The densities of states near the Fermi level shown for these 13 crystals that contain oxygen are calculated values, obtained with LDA+U in GPAW. The structures themselves come from an earlier relaxation with PBEsol. No calculation is behind the mean atomic mass. The formula of each crystal determines it.

| crystal | DOS within 0.2 eV of the Fermi level (states/eV per atom) | mean atomic mass (u) |
|---|---|---|
| BaTiCuO4 (I4mm) | 0.091 | 44.68 |
| SrCaCo2O5 (Pmmm) | 0.131 | 36.17 |
| BaYCrCuO5 (P4mm) | 0.161 | 46.86 |
| Ba2FeMoO6 (Fm-3m) | 0.175 | 52.24 |
| CrSO6 (P4mm) | 0.187 | 22.51 |
| Sc2CuSO3 (P-6m2) | 0.272 | 33.36 |
| CrReO6 (P4mm) | 0.295 | 41.77 |
| VWO4 (I-4m2) | 0.308 | 49.80 |
| ZnHgSeO (P3m1) | 0.320 | 90.23 |
| ZnCu3O4 (Pmm2) | 0.426 | 40.00 |
| FeRuBi2O6 (C2/m) | 0.503 | 67.09 |
| FeO (rock salt) | 0.540 | 35.92 |
| SrCoO3 (cubic perovskite) | 0.554 | 38.91 |

The highest density of states near the Fermi level in the table belongs to SrCoO3, at 0.554 states/eV per atom, and the lowest density of states near the Fermi level to BaTiCuO4, at 0.091 states/eV per atom. Set against each other, the densities of states near the Fermi level and mean atomic masses of these crystals scatter without a clear pattern. A mean density of states near the Fermi level of 0.142 states/eV per atom for the 3 crystals that contain barium stands against 0.354 states/eV per atom for all the others.